**Table of electron affinity, ionisation energy and band gap for films that contain iodine**

We look at 11 films that contain iodine in this table. The electron affinity, ionisation energy and band gap were calculated with SCAN, using VASP 6.6.1. Before these calculations, the structures had been relaxed with PBEsol.

| crystal | crystal structure | film | electron affinity (eV) | ionisation energy (eV) | band gap (eV) |
|---|---|---|---|---|---|
| KI(001) | rock salt | 17.5 Å | 1.3 | 5.957 | 4.69 |
| LiIO3(10-10) | P6_3 | 9.4 Å | 2.6 | 6.804 | 4.23 |
| CsI(110) | rock salt | 13.5 Å | 1.2 | 5.353 | 4.10 |
| Na4H2ICl(11-20) | – | 7 Å, I at the surface | 1.7 | 5.546 | 3.88 |
| KIO3(010) | P2_1/m | 9.6 Å | 3.0 | 6.708 | 3.72 |
| Mg3H2I2Cl2(100) | – | 7 Å, I at the surface | 3.0 | 5.900 | 2.87 |
| Cs2ZrI6(111) | Fm-3m | 6.7 Å | 3.6 | 5.960 | 2.32 |
| CsI3(010) | Pnma | 13.6 Å | 3.8 | 5.887 | 2.11 |
| InI(001) | Cmcm | 14.1 Å | 3.5 | 5.341 | 1.85 |
| Cd2P3I(001) | C2/c | 3.7 Å | 3.5 | 5.051 | 1.58 |
| Mg2AsI(11-20) | P3m1 | 6.2 Å | 3.8 | 4.990 | 1.19 |

In most cases a larger band gap goes with a smaller electron affinity. Take CsI3(010) and Cd2P3I(001). The band gap of CsI3(010) is larger, 2.11 eV against 1.58 eV. But its electron affinity is larger, 3.8 eV against 3.5 eV.